The following table covers 9 crystals that contain iridium and gives their volume per atom and density as calculated with PBE in the unnamed code. The formula alone sets the mean atomic mass, so this column is not a calculated result.

```
crystal	structure	mean atomic mass (u)	volume per atom (Å³)	density (g/cm³)
IrBi	wurtzite	200.6	28.6	11.64
IrBi3	Cu3Au type	204.8	25.7	13.23
IrSe	zinc blende	135.6	21.5	10.46
BaIr3	Cu3Au type	178.5	18.8	15.76
SrIr3	Cu3Au type	166.1	17.6	15.70
PdIr3B	P6/mmm	138.8	17.3	13.34
RhIr2	P6_3/mmc	162.5	14.4	18.74
Ir3Ru2	P-6m2	155.8	14.3	18.12
IrO	WC type	104.1	11.2	15.40
```

RhIr2 tops the table in density with 18.74 g/cm³. IrSe sits at the bottom with 10.46 g/cm³. A larger volume per atom usually goes with a lower density in this set.

BaIr3 and PdIr3B go the other way. BaIr3 has the larger volume per atom, 18.8 Å³ against 17.3 Å³, and still its density is higher, 15.76 g/cm³ against 13.34 g/cm³. The atoms of BaIr3 take up more room than those of PdIr3B, yet BaIr3 has the higher density. Its mean atomic mass of 178.5 u against 138.8 u for PdIr3B explains this, because density is mean atomic mass over volume per atom. The tendency also fails for RhIr2 relative to IrO. The volume per atom of RhIr2 is larger, at 14.4 Å³ against 11.2 Å³, but its density is higher, at 18.74 g/cm³ against 15.40 g/cm³. Although RhIr2 has more volume per atom than IrO, it has the higher density. The mean atomic mass explains this fully: 162.5 u for RhIr2 against 104.1 u for IrO. Density equals mean atomic mass over volume per atom, so the heavier atoms outweigh the extra room.

The densities here are likely slightly low, because PBE usually gives volumes slightly larger than measured ones.